**Crystals of two elements: density of states near the Fermi level, density and formation energy**

This entry collects 16 crystals of two elements. For each one I list the density of states near the Fermi level, density and formation energy, calculated in VASP at the PBE level.

```
crystal   structure  DOS within 0.2 eV of the Fermi level (states/eV per atom)  density (g/cm³)  formation energy (eV/atom)
FeNi4          C2/m                                                       1.26             8.74                      −0.032
NbGa3        I4/mmm                                                       0.16             7.80                      −0.303
TbTe        WC type                                                       3.30             7.59                      −1.361
MgAl      CsCl type                                                       0.37             2.19                       0.060
Mo3Sb2         R-3m                                                       0.77             8.93                       0.128
LuSe      rock salt                                                       0.49             9.45                      −1.577
Ta3Ni    Cu3Au type                                                       1.18            15.05                       0.078
Al3Cu          R-3m                                                       0.36             3.95                      −0.063
FeCo2         P-3m1                                                       0.99             8.59                       0.041
AgAu5          C2/m                                                       0.27            16.89                      −0.027
Ta2Cu        P4/mmm                                                       0.63            13.00                       0.673
HfAl         P4/mmm                                                       0.74             9.05                      −0.350
Pd5B         I4/mmm                                                       0.72            10.52                      −0.080
SnSb          I-4m2                                                       0.53             6.85                       0.041
AlPt         P4/mmm                                                       0.35            12.49                      −0.926
In2Fe3         R-3m                                                       0.95             8.14                       0.123
```

The density of states near the Fermi level runs from 0.16 states/eV per atom for NbGa3 up to 3.30 states/eV per atom for TbTe. I find no clear relation between the formation energy and the density of states near the Fermi level in this table. Densities from PBE are usually slightly low, because its volumes are slightly larger than measured.